## Maximum zone-centre phonon frequency without LO shift and mean nearest-neighbour distance of crystals with the rock-salt structure

For 10 crystals with the rock-salt structure, the maximum zone-centre phonon frequency without LO shift and mean nearest-neighbour distance were calculated with AM05 in Quantum ESPRESSO, and the table gathers the results.

| crystal | max. phonon at Γ, no LO shift (cm⁻¹) | mean nearest-neighbour distance (Å) |
|---|---|---|
| ZrN | 497.9 | 2.276 |
| BiTe | 99.7 | 3.202 |
| LaTe | 154.3 | 3.199 |
| HfN | 500.2 | 2.250 |
| GaN | 245.8 | 2.110 |
| ZnTe | 88.1 | 2.826 |
| PbTe | 35.6 | 3.231 |
| ScN | 300.2 | 2.235 |
| CdTe | 82.8 | 3.011 |
| InN | 269.9 | 2.327 |

Where the mean nearest-neighbour distance is larger, the maximum zone-centre phonon frequency without LO shift is usually lower. ZrN and GaN do not fit the pattern. The mean nearest-neighbour distance of ZrN, 2.276 Å, is larger than that of GaN, 2.110 Å, but its maximum zone-centre phonon frequency without LO shift is higher: 497.9 cm⁻¹ versus 245.8 cm⁻¹. The mean nearest-neighbour distance of HfN is 2.250 Å, almost that of ScN, 2.235 Å. Their maximum zone-centre phonon frequencies without LO shift, 500.2 cm⁻¹ and 300.2 cm⁻¹, are clearly apart.